### Effective electron mass and minimum direct gap of crystals of three elements

We used VASP with r2SCAN+rVV10 to calculate the effective electron mass and minimum direct gap of 8 crystals of three elements, and the table summarizes what came out. The geometries used here come from earlier relaxations with HSE06+D3. The mean atomic mass listed in the table is taken from the formula rather than from the calculations.

```
crystal  structure  mean atomic mass (u)  electron mass (mₑ)  minimum direct gap (eV)
AlSbI6        C2/m                   114                1.20                     2.42
In2TeSe      P-3m1                   109                0.11                     0.64
YSiTe3       P-31m                   100                0.44                     1.31
ScSiTe3      P-31m                    91                0.52                     1.19
As2Te2S       R-3m                    87                0.11                     0.80
AlSbBr6       C2/m                    79                2.29                     3.18
AlSbCl6       C2/m                    45                5.22                     3.97
HgH6C2      P2_1/c                    26                0.94                     4.60
```

Replacing one element by its heavier group neighbours lowers the effective electron mass at each step: AlSbCl6 5.22 mₑ, AlSbBr6 2.29 mₑ, AlSbI6 1.20 mₑ. As a rule, though not in every case, the crystals with a larger minimum direct gap are also those with a larger effective electron mass.

HgH6C2 and AlSbBr6 go against this tendency: with a minimum direct gap of 4.60 eV, HgH6C2 exceeds AlSbBr6 (3.18 eV) in this respect, yet its effective electron mass, 0.94 mₑ, is smaller than that of AlSbBr6, 2.29 mₑ. The mean effective electron mass is 2.90 mₑ among the 3 crystals that contain antimony and 0.42 mₑ among those that do not.